# Energy above the bulk, band gap and layer spacing of sheets that contain selenium

Listed below are the energy above the bulk, band gap and layer spacing of 13 sheets that contain selenium. All values were calculated with vdW-DF-cx using SIESTA 5.4.2.

| crystal | form | energy above the bulk (J/m²) | band gap (eV) | layer spacing (Å) |
|---|---|---|---|---|
| HfTaSe4 | 3 layers | 0.40 | 0.00 | 6.16 |
| Pt3Te2Se4 | 2 layers | 0.60 | 0.00 | 15.38 |
| ScGeSbSe4 | 2 layers | 0.37 | 0.00 | 13.04 |
| NbMoSe4 | 2 layers | 0.47 | 0.00 | 6.35 |
| GeSb2Te3Se | 2 layers | 0.53 | 0.00 | 13.73 |
| MgIn2Se4 | 2 layers | 0.29 | 0.48 | 13.30 |
| MoTeSe | 2 layers | 0.45 | 0.67 | 6.53 |
| GaInSe2 | 3 layers | 0.25 | 0.82 | 8.28 |
| PtSnSe3S | 2 layers | 0.41 | 0.87 | 5.57 |
| InSe | 2 layers | 0.30 | 1.04 | 8.35 |
| WSeS | 2 layers | 0.45 | 1.09 | 6.33 |
| In4TeSeS2 | 2 layers | 0.29 | 1.11 | 8.49 |
| Ge2SeS | 3 layers | 0.60 | 1.11 | 5.36 |

For these crystals, the energy above the bulk shows no clear dependence on the band gap. A similar band gap does not imply a similar energy above the bulk: WSeS and In4TeSeS2 have 1.09 eV and 1.11 eV but 0.45 J/m² and 0.29 J/m².